# Listing of densities of states near the Fermi level for crystals that contain titanium

We calculate densities of states near the Fermi level for 6 crystals that contain titanium with WC, using FLEUR, and list them below. All structures were relaxed with PBEsol before these calculations. The calculations do not produce the mean atomic mass. The formula determines it.

```
crystal	structure	mean atomic mass (u)	DOS within 0.2 eV of the Fermi level (states/eV per atom)
Ti4TaC5	I4/mmm	43.2	0.22
TiGe	P6_3/mmc	60.2	0.26
TiWMoSi6	Fmm2	55.1	0.32
Ti3InN4	Pm-3m	39.3	0.46
TiNb3N4	Pm-3m	47.8	0.47
Ti3TaSi4	Pmmm	54.6	0.57
```

Sorted by density of states near the Fermi level, the crystals show no clear pattern in mean atomic mass. The density of states near the Fermi level is highest for Ti3TaSi4, at 0.57 states/eV per atom, and lowest for Ti4TaC5, at 0.22 states/eV per atom.